The table below lists the Poisson's ratio, Young's modulus and density of 13 crystals of 5 elements, all calculated with PET-OMat-S+D3(BJ) in UPET.

```
crystal	Poisson's ratio	Young's modulus (GPa)	density (g/cm³)
In4Sb4Te10SeS (P1)	0.360	28.68	6.5
Bi2Sb2TeSe3S2 (Cm)	0.280	43.43	6.6
Bi4Sb4Te3Se3S6 (Pm)	0.294	44.10	6.5
InBi2SbTe3Se3 (Cm)	0.301	44.51	7.1
Mg2ZnAl3Sb3Te3 (Cm)	0.306	54.58	4.3
In4Cu4Te3SeS4 (P1)	0.344	54.95	5.6
Al3In3Bi3AsP2 (Cm)	0.288	63.30	5.6
Ga4In4Sb4As3P (P3m1)	0.285	66.93	5.4
AlGaInSb2As (Pm)	0.284	67.24	5.1
Al2In2SbAsP2 (Pm)	0.291	78.19	4.4
W3MoTe2SeS5 (Pm)	0.257	79.34	8.0
Al3Ga3Sb3As2P (P31c)	0.277	81.56	4.6
AlGa3InAsP4 (Cm)	0.264	108.04	4.2
```

Of all the crystals listed, AlGa3InAsP4 has the highest Young's modulus, 108.04 GPa, while In4Sb4Te10SeS has the lowest, 28.68 GPa. In most rows, the Young's modulus is lower when the Poisson's ratio is higher. This is a tendency rather than a strict rule. Compare In4Cu4Te3SeS4 and Bi2Sb2TeSe3S2. In4Cu4Te3SeS4 has the higher Poisson's ratio, 0.344 against 0.280. But its Young's modulus, 54.95 GPa, is higher than the 43.43 GPa of Bi2Sb2TeSe3S2. Bi4Sb4Te3Se3S6 and Al2In2SbAsP2 have almost equal Poisson's ratio, 0.294 and 0.291. Their Young's modulus, however, is quite different, 44.10 GPa for Bi4Sb4Te3Se3S6 and 78.19 GPa for Al2In2SbAsP2. The mean Young's modulus is 49.94 GPa for the 7 crystals that contain tellurium and 77.54 GPa for those that do not.